Data memo: effective hole mass and minimum direct gap of crystals of four elements

Scope: 20 crystals of four elements. Quantities: effective hole mass and minimum direct gap. Method: PBEsol, run in SIESTA. Before these calculations, all structures had been relaxed with PBE.

\begin{tabular}{lrr}
\hline
crystal & hole mass (mₑ) & minimum direct gap (eV) \\
\hline
Li2TaNbO6 (R3) & 1.84 & 3.4 \\
Ti3Pt3SiGe2 (P3m1) & 0.69 & 1.3 \\
KSrVO4 (Pnma) & 2.22 & 3.8 \\
Al3Ga3In2N8 (Pm) & 0.56 & 1.0 \\
SrAl4PbTe8 (P422) & 0.58 & 1.7 \\
Mg2Zn3SeS4 (R3m) & 0.61 & 1.8 \\
Al2Cu2TeSe3 (C2) & 0.30 & 0.9 \\
MgZn4Te4Se (Imm2) & 0.23 & 1.2 \\
Sc3Al3In2N8 (Pm) & 0.66 & 1.8 \\
Sc4Ga3BN8 (Pm) & 2.55 & 2.3 \\
TaAlSn2O6 (P4/mmm) & 0.35 & 1.1 \\
AlGaSnO5 (P2/m) & 3.94 & 1.8 \\
ScAl2BAs4 (P3m1) & 0.37 & 0.3 \\
ScAl2BiO6 (R32) & 1.29 & 2.4 \\
Ti2AlNi2P (R3m) & 0.73 & 0.4 \\
YScAlN3 (Imm2) & 0.38 & 1.1 \\
SrMgSO (R3m) & 0.61 & 2.1 \\
BaSrMg4Bi4 (P-3m1) & 0.08 & 0.4 \\
Li2TaNbO6 (C2) & 1.55 & 3.8 \\
LiTa2AgO6 (Cmmm) & 0.83 & 1.5 \\
\hline
\end{tabular}

The minimum direct gap and the effective hole mass tend to rise together. Where the minimum direct gap is larger, the effective hole mass is mostly larger. Compare MgZn4Te4Se and Ti2AlNi2P. The minimum direct gap is 1.2 eV for MgZn4Te4Se and 0.4 eV for Ti2AlNi2P, and the effective hole mass is 0.23 mₑ for MgZn4Te4Se and 0.73 mₑ for Ti2AlNi2P. The crystal with the larger minimum direct gap thus has the smaller effective hole mass, against the tendency. Mean minimum direct gap: 2.9 eV for the 3 crystals that contain lithium, 1.5 eV for the rest.